## Calculated Debye temperature, minimum optical phonon frequency and volume per atom for crystals of space group P3m1

Listed below are the Debye temperature, minimum optical phonon frequency and volume per atom of 15 crystals of space group P3m1. All values were calculated with r2SCAN using VASP 6.6.1.

```
crystal     elastic Debye temperature (K)  min. optical phonon at Γ (cm⁻¹)  volume per atom (Å³)
AlBN2                                1090                            318.2                 8.217
B2PN                                 1255                            286.4                 8.785
AlB2PN2                              1035                            209.6                 9.561
YScInN3                               592                            106.2                12.909
LaLuO3                                281                            103.9                14.409
In3P2N                                304                             46.8                22.179
AlGa2As3                              368                             57.6                22.814
AlInAsP                               342                             64.9                24.249
Mg2SeS                                307                             76.5                24.326
AlTlAsP                               276                             54.8                24.977
AlInAs2                               306                             57.9                25.545
Al4Bi2SbP                             266                             32.2                28.462
AlGa2Sb3                              276                             39.2                29.118
Al2InSb3                              259                             38.4                31.345
CdHg2Te2Se                            144                             19.9                33.488
```

- The Debye temperature ranges from 144 K for CdHg2Te2Se to 1255 K for B2PN.
- A tendency is seen for the minimum optical phonon frequency to be higher in crystals whose Debye temperature is higher.
- AlGa2As3 does not follow this tendency. Compared with LaLuO3, it has the higher Debye temperature (368 K against 281 K), but the lower minimum optical phonon frequency (57.6 cm⁻¹ against 103.9 cm⁻¹).
- Averaged over the 3 crystals that contain boron, the Debye temperature is 1127 K. Over the other crystals it is 310 K.